## Table of lattice parameter b and lattice parameter a for crystals of space group P2/m that contain rhenium

Calculated values of lattice parameter b and lattice parameter a are given below for 6 crystals of space group P2/m that contain rhenium. All calculations were performed with PBEsol in the unnamed code.

```
crystal  b (Å)   a (Å)
ReW3      4.43  2.7198
ReW6Mo    4.44  2.7223
ZrNb2Re   4.54  2.9075
TaNb2Re   4.54  2.8141
Nb2VRe    4.42  2.7547
TiNb2Re   4.52  2.8070
```

In general, the lattice parameter a is larger where the lattice parameter b is larger. One exception is given by ReW3 and Nb2VRe, with values of lattice parameter b of 4.43 Å and 4.42 Å and values of lattice parameter a of 2.7198 Å and 2.7547 Å. Here the crystal with the larger lattice parameter b, ReW3, has the smaller lattice parameter a. Of the listed crystals, ZrNb2Re has the largest lattice parameter a, at 2.9075 Å, and ReW3 the smallest, at 2.7198 Å.